Calculated phonon-limited resistivity at 300 K, c-axis product of resistivity and mean free path, basal-plane Drude plasma energy and density of crystals that contain tungsten

I ran PBEsol calculations in the unnamed code for 10 crystals that contain tungsten. The table gives the resulting phonon-limited resistivity at 300 K, c-axis product of resistivity and mean free path, basal-plane Drude plasma energy and density for each of them.

| crystal | resistivity from phonons at 300 K (μΩ cm) | c-axis product of resistivity and mean free path (×10⁻¹⁶ Ω m²) | basal-plane Drude plasma energy (eV) | density (g/cm³) |
|---|---|---|---|---|
| TaW2N3 (P-62m) | 21.18 | 7.167 | 6.303 | 15.97 |
| NbW2 (CdI2 type) | 3.64 | 8.029 | 7.801 | 15.76 |
| TaW2 (P-3m1) | 3.86 | 8.394 | 7.375 | 18.74 |
| IrW (P4/mmm) | 7.23 | 9.668 | 7.648 | 21.21 |
| TaWMoP3 (P3m1) | 17.78 | 10.833 | 4.225 | 10.50 |
| MgPt2W (P4/mmm) | 13.32 | 11.578 | 6.349 | 16.24 |
| WMoC (I4_1md) | 21.16 | 11.729 | 4.952 | 13.32 |
| Ti2InW (P4/mmm) | 32.79 | 14.079 | 3.969 | 9.63 |
| WGe2 (I4/mmm) | 33.82 | 14.964 | 2.908 | 12.22 |
| Ta2RuW (P4/mmm) | 12.78 | 16.586 | 4.356 | 16.78 |

No crystal in the table has a density above that of IrW (21.21 g/cm³) or below that of Ti2InW (9.63 g/cm³). I see a tendency for basal-plane Drude plasma energy and density to go up together, with some exceptions. Compare NbW2 with Ta2RuW: with basal-plane Drude plasma energy values of 7.801 eV and 4.356 eV, the basal-plane Drude plasma energy of NbW2 is higher. Its density, however, is lower, at 15.76 g/cm³ against 16.78 g/cm³.